Table of substitution energy, distance to the site's neighbours and change in volume per atom for cadmium-doped crystals

The table lists substitution energy, distance to the site's neighbours and change in volume per atom for 12 cadmium-doped crystals, calculated with PBE in Quantum ESPRESSO.

| crystal | crystal structure | defect | substitution energy (eV) | mean distance to neighbours (Å) | change in volume (%) |
|---|---|---|---|---|---|
| Ag | P6_3/mmc | Cd-doped, cell of 36 atoms | -0.30 | 2.95 | 0.4 |
| In | bcc | Cd-doped, cell of 32 atoms | -0.04 | 3.25 | -0.5 |
| AuSn | NiAs type | Cd-doped, cell of 32 atoms | 0.11 | 2.91 | -0.5 |
| InAgSe2 | I-42d | Cd-doped, cell of 32 atoms | 0.66 | 2.67 | -0.6 |
| Al2AsP | R3m | Cd-doped, cell of 32 atoms | 1.61 | 2.61 | 1.2 |
| AlCuS2 | I-42d | Cd-doped, cell of 32 atoms | 1.67 | 2.55 | 3.1 |
| Al4GaP5 | R3m | Cd-doped, cell of 30 atoms | 2.05 | 2.54 | 1.4 |
| Na2CaOF2 | P4/mmm | Cd-doped, cell of 24 atoms | 2.33 | 2.38 | 1.3 |
| LiAuS | Fddd | Cd-doped, cell of 24 atoms | 2.64 | 2.82 | 3.8 |
| AlIn3O6 | R3 | Cd-doped, cell of 40 atoms | 2.83 | 2.32 | 0.5 |
| LiNbO3 | R-3 | Cd-doped, cell of 40 atoms | 3.65 | 2.31 | 2.6 |
| AlGaIn2O6 | R3 | Cd-doped, cell of 40 atoms | 6.49 | 2.26 | 4.7 |

- The largest change in volume per atom in the table belongs to Cd-doped AlGaIn2O6 (4.7 %), the smallest to Cd-doped InAgSe2 (-0.6 %).
- On the whole, change in volume per atom follows substitution energy. Entries with a higher substitution energy mostly show a larger change in volume per atom.
- Compare Cd-doped AlIn3O6 (substitution energy 2.83 eV, change in volume per atom 0.5 %) with Cd-doped AlCuS2 (substitution energy 1.67 eV, change in volume per atom 3.1 %). Here the crystal with the higher substitution energy has the smaller change in volume per atom.
- Another exception occurs for Cd-doped InAgSe2 relative to Cd-doped Ag. Substitution energy: 0.66 eV for Cd-doped InAgSe2, -0.30 eV for Cd-doped Ag, so the substitution energy of Cd-doped InAgSe2 is higher. Change in volume per atom: -0.6 % for Cd-doped InAgSe2, 0.4 % for Cd-doped Ag, so the change in volume per atom of Cd-doped InAgSe2 is smaller.

Conditions: neutral defects. Reference for exchanged atoms: the pure elements.